Computed density and mean nearest-neighbour distance of crystals of two elements

Here are 10 crystals of two elements with their density and mean nearest-neighbour distance. None of these numbers were measured. They come from MACE-MPA-0+D3(BJ) calculations run in MACE. Unlike the other values, the mean atomic mass is fixed by the formula alone.

| crystal | structure | density (g/cm³) | mean atomic mass (u) | mean nearest-neighbour distance (Å) |
|---|---|---|---|---|
| BP | wurtzite | 3.0 | 21 | 1.95 |
| BaH2 | fluorite | 3.8 | 46 | 2.70 |
| ZnS | P3m1 | 4.1 | 49 | 2.33 |
| GaP | R-3m | 4.2 | 50 | 2.28 |
| LiI | rock salt | 4.4 | 67 | 2.94 |
| CdI2 | P6_3mc | 5.8 | 122 | 3.00 |
| YN | rock salt | 5.9 | 51 | 2.44 |
| CdS | rock salt | 6.0 | 72 | 2.72 |
| AgBr | rock salt | 6.6 | 94 | 2.87 |
| InN | zinc blende | 6.7 | 64 | 2.18 |

Sort the crystals by mean atomic mass, and the density mostly climbs along with it. CdI2 and InN go against the trend. The mean atomic mass is 122 u for CdI2 and 64 u for InN. But the density is 5.8 g/cm³ for CdI2 and 6.7 g/cm³ for InN, so it is lower for CdI2. CdI2 has the heavier atoms, but it is still less dense than InN. Density is the mean atomic mass over the volume per atom. The volume per atom of CdI2 is 35.217 Å³, and that of InN is 15.847 Å³. The larger volume decides the matter. Likewise, compare LiI with YN. The mean atomic mass is 67 u for LiI and 51 u for YN. The density is 4.4 g/cm³ for LiI and 5.9 g/cm³ for YN. Here the crystal with the higher mean atomic mass has the density that is lower. The volume per atom of LiI is 25.539 Å³. For YN it is 14.512 Å³. This is why LiI ends up less dense than YN, even though its atoms weigh more.